**Table of density, band gap and mean nearest-neighbour distance, crystals that contain calcium**

Below are 18 crystals that contain calcium. For each, density, band gap and mean nearest-neighbour distance were calculated with PBE+D3(BJ), using CP2K.

\begin{tabular}{lrrrr}
\hline
crystal & structure & density (g/cm³) & band gap (eV) & mean nearest-neighbour distance (Å) \\
\hline
CaCdAsBr & P-6m2 & 4.15 & 0.00 & 2.784 \\
CaSe3 & Pmm2 & 4.53 & 0.00 & 2.688 \\
CaSi & Cmcm & 2.48 & 0.00 & 2.735 \\
CaMg & Imma & 1.70 & 0.00 & 3.462 \\
Ca2Cu & Pnma & 2.68 & 0.00 & 2.849 \\
CaSi & zinc blende & 1.48 & 0.00 & 2.915 \\
CaMg2 & P6\_3/mmc & 1.79 & 0.00 & 3.215 \\
CaSi & NiAs type & 2.35 & 0.00 & 3.024 \\
CaAg & Cmcm & 4.72 & 0.00 & 3.002 \\
Ca3SbN & Pm-3m & 3.79 & 0.31 & 2.610 \\
SrCa3Zn2N4 & Amm2 & 3.94 & 0.68 & 2.073 \\
CaCdAsI & Pmm2 & 3.90 & 1.10 & 2.760 \\
Ca2TeSe & P4/nmm & 4.19 & 1.50 & 2.972 \\
CaSnNCl & R3m & 4.20 & 1.55 & 2.513 \\
Ca2BrN & R-3m & 3.62 & 2.35 & 2.598 \\
CsCaH3 & cubic perovskite & 3.05 & 3.17 & 2.478 \\
BaCa2F6 & Immm & 3.88 & 6.84 & 2.419 \\
BaSrCa4F12 & C2/m & 3.72 & 6.94 & 2.404 \\
\hline
\end{tabular}

CaMg has the largest mean nearest-neighbour distance in the table, 3.462 Å. The smallest mean nearest-neighbour distance belongs to SrCa3Zn2N4, with 2.073 Å. A larger mean nearest-neighbour distance mostly goes with a smaller band gap. Compare Ca2TeSe and CaSe3. For Ca2TeSe, the mean nearest-neighbour distance is 2.972 Å, for CaSe3 it is 2.688 Å. So the mean nearest-neighbour distance of Ca2TeSe is larger. But the band gap of Ca2TeSe, 1.50 eV, is larger than that of CaSe3, 0.00 eV.